This table gives change in volume per atom and distance to the site's neighbours for 9 aluminium-doped crystals. None of these values are measured. They come from r2SCAN+rVV10 calculations carried out in the unnamed code.

```
crystal     crystal structure                      defect  change in volume (%)  mean distance to neighbours (Å)
Zr2Fe                  I4/mcm  Al-doped, cell of 24 atoms                   2.1                           2.8229
ZnCu2GeTe4                I-4  Al-doped, cell of 40 atoms                   0.8                           2.6376
Pb2Bi2Te5               P-3m1  Al-doped, cell of 36 atoms                  -0.1                           2.5853
NiCu                   P4/mmm  Al-doped, cell of 32 atoms                   0.8                           2.5012
Ga3InTeSe3               P3m1  Al-doped, cell of 32 atoms                   0.1                           2.4685
HgSe              zinc blende  Al-doped, cell of 32 atoms                  -0.6                           2.4256
PbO2                     Pbcn  Al-doped, cell of 24 atoms                  -4.1                           1.9386
LiNbO3                    R3c  Al-doped, cell of 40 atoms                  -0.2                           1.9223
GaAgO2                 Pna2_1  Al-doped, cell of 32 atoms                  -0.7                           1.7605
```

Crystals with a larger distance to the site's neighbours mostly have a larger change in volume per atom as well, though this is a tendency and not a strict rule. The trend does not hold for Al-doped Pb2Bi2Te5 and Al-doped NiCu. The distance to the site's neighbours is 2.5853 Å for Al-doped Pb2Bi2Te5 and 2.5012 Å for Al-doped NiCu, while the change in volume per atom is -0.1 % and 0.8 % respectively, so the change in volume per atom of Al-doped Pb2Bi2Te5 is smaller. If we separate out the 3 crystals that contain oxygen, their mean distance to the site's neighbours comes to 1.8738 Å, against 2.5735 Å for the rest.